Listed below are the formation energy, density and volume per atom of 15 crystals of three elements. All values are calculated, with PBEsol as the method and GPAW as the program.

| crystal | formation energy (eV/atom) | density (g/cm³) | volume per atom (Å³) |
|---|---|---|---|
| SrScGa8 (C2/m) | -0.33 | 5.86 | 19.6 |
| Si14SnC (P-42m) | 0.10 | 2.82 | 19.3 |
| V2GeSn (R3m) | 0.43 | 6.55 | 18.6 |
| ZrHf3N2 (Amm2) | -1.36 | 11.86 | 15.3 |
| YNiSi3 (Cmmm) | -0.78 | 4.82 | 16.0 |
| Nb4CN3 (Cmmm) | -1.08 | 8.33 | 10.6 |
| TaSi5Ge6 (C2) | 0.30 | 4.72 | 22.2 |
| MgSnS2 (P4/mmm) | -0.88 | 4.13 | 20.8 |
| In3IO4 (P4/mmm) | -1.20 | 6.75 | 16.5 |
| GaCuRe2 (P4/mmm) | 0.44 | 15.57 | 13.5 |
| TiW2N3 (I4/mmm) | -0.62 | 12.90 | 9.8 |
| CoIr2Ru3 (P-3m1) | 0.08 | 15.68 | 13.2 |
| ZrPtSi4 (Amm2) | -0.36 | 7.24 | 15.2 |
| La2SO2 (P-3m1) | -3.21 | 5.89 | 19.3 |
| InAg6Sn (P-6m2) | -0.06 | 10.20 | 17.9 |

In general, the higher the density, the smaller the volume per atom, with some exceptions. One departure from the trend concerns V2GeSn and YNiSi3. With a density of 6.55 g/cm³, V2GeSn lies above YNiSi3 at 4.82 g/cm³, but its volume per atom, 18.6 Å³, is larger than that of YNiSi3, 16.0 Å³.

The comparison of V2GeSn with YNiSi3 shows a larger volume per atom for V2GeSn, yet a higher density. This follows from the heavier atoms of V2GeSn, whose mean mass is 73.31 u, as against 46.37 u. Of the crystals in the table, TaSi5Ge6 has the largest volume per atom, at 22.2 Å³, and TiW2N3 the smallest, at 9.8 Å³.